## Worked example: electron affinity, surface energy and minimum direct gap of films with (10-10) faces

We start from 14 films with (10-10) faces. For each of them the table gives the electron affinity, surface energy and minimum direct gap, calculated at the PBE level with SIESTA.

```
crystal            crystal structure    film  electron affinity (eV)  surface energy (J/m²)  minimum direct gap (eV)
YF3(10-10)                     P-3m1   6.8 Å                   1.524                   0.34                     7.37
ZnS(10-10)                  wurtzite  13.3 Å                   3.594                   0.46                     2.49
MgTe(10-10)                   P6_422   6.5 Å                   3.349                   0.35                     2.29
AlP(10-10)                  wurtzite  10.1 Å                   3.695                   0.84                     1.95
Al6As5P(10-10)                  P31m  18.1 Å                   3.690                   0.69                     1.71
CdPbSeS(10-10)                P6_3mc   3.6 Å                   3.700                   0.26                     1.64
ZnTe(10-10)                 wurtzite  15.1 Å                   3.745                   0.23                     1.54
Ga5InAs3P3(10-10)               P31m  12.0 Å                   3.721                   0.51                     1.43
AlAuO2(10-10)               P6_3/mmc  12.7 Å                   4.673                   1.04                     1.14
Sc2AlN3(10-10)                 P-3m1  10.8 Å                   2.750                   3.08                     0.99
NaS(10-10)                     P-62m  17.6 Å                   3.370                   0.48                     0.94
Pb3Te2S(10-10)                 P-3m1  15.6 Å                   3.824                   0.37                     0.56
GaSb(10-10)                 wurtzite  15.2 Å                   3.862                   0.40                     0.48
PbSnS2(10-10)                   R-3m   6.0 Å                   3.883                   0.40                     0.46
```

We looked for a link between the surface energy and the minimum direct gap in this table and found none that is clear. The surface energy is highest for Sc2AlN3(10-10), at 3.08 J/m², and lowest for ZnTe(10-10), at 0.23 J/m². Among the crystals that contain aluminium, 4 in number, the surface energy averages 1.41 J/m². The other crystals average 0.38 J/m².